Here you will find 6 crystals of space group P4mm that contain chlorine, each with its electronic permittivity, lattice parameter c and mean nearest-neighbour distance as calculated in VASP at the PBE level.

| crystal | electronic relative permittivity | c (Å) | mean nearest-neighbour distance (Å) |
|---|---|---|---|
| Cs2Rb2BrCl3 | 2.72 | 8.3279 | 3.561 |
| CsRbICl | 2.46 | 7.7478 | 3.453 |
| CsTlBrCl | 3.19 | 7.3128 | 3.218 |
| CsRbClF | 2.18 | 7.1534 | 2.947 |
| Pb2BrClF2 | 4.79 | 7.7538 | 2.761 |
| LiAg3Br2Cl2 | 4.83 | 11.3548 | 2.694 |

The highest electronic permittivity belongs to LiAg3Br2Cl2, and the lowest to CsRbClF. A larger lattice parameter c tends to come with a higher electronic permittivity in this table. It does not hold for Cs2Rb2BrCl3 and CsTlBrCl. Here the crystal with the larger lattice parameter c, Cs2Rb2BrCl3 (8.3279 Å against 7.3128 Å), is also the one whose electronic permittivity is lower (2.72 against 3.19). CsRbICl and Pb2BrClF2 have nearly the same lattice parameter c (7.7478 Å and 7.7538 Å) but clearly different electronic permittivities (2.46 and 4.79). The 3 crystals that contain rubidium have a mean electronic permittivity of 2.45, the others one of 4.27.